### Crystals of space group Cmm2 that contain oxygen and their calculated lattice parameter a, lattice parameter b and shear modulus

For 14 crystals of space group Cmm2 that contain oxygen, the lattice parameter a, lattice parameter b and shear modulus given below were obtained from PET-OMat-S calculations performed with UPET 0.3.1.

| crystal | a (Å) | b (Å) | shear modulus (GPa) |
|---|---|---|---|
| ZrHfTaNbO8 | 6.907 | 6.93 | 77.6 |
| HfTaNbVO8 | 6.816 | 6.84 | 84.7 |
| TiTa2NbO8 | 6.810 | 6.90 | 87.8 |
| TaNb2VO8 | 6.804 | 6.88 | 77.0 |
| HfTiTa2O8 | 6.796 | 6.82 | 86.1 |
| Hf2TiNbO8 | 6.782 | 6.83 | 96.0 |
| Ti2NbVO8 | 6.590 | 6.71 | 57.9 |
| NbIrRu2O8 | 6.521 | 6.65 | 88.2 |
| Hf2SiGeO8 | 6.485 | 6.53 | 120.9 |
| TiIrRu2O8 | 6.442 | 6.49 | 98.4 |
| IrRu2MoO8 | 6.433 | 6.48 | 96.5 |
| VIr2RuO8 | 6.413 | 6.42 | 100.4 |
| HfSiGe2O8 | 6.323 | 6.46 | 123.8 |
| WSiGe2O8 | 6.257 | 6.42 | 125.1 |

Of all entries, WSiGe2O8 shows the highest shear modulus, 125.1 GPa, and Ti2NbVO8 the lowest, 57.9 GPa. The data indicate an inverse tendency: where the lattice parameter a is larger, the shear modulus is mostly lower. Not all crystals follow this pattern. The lattice parameter a is larger for TiTa2NbO8 (6.810 Å) than for Ti2NbVO8 (6.590 Å), whereas the shear modulus of TiTa2NbO8 (87.8 GPa) is higher than that of Ti2NbVO8 (57.9 GPa). For the 3 crystals that contain germanium, the mean shear modulus amounts to 123.3 GPa. The remaining crystals average 86.4 GPa.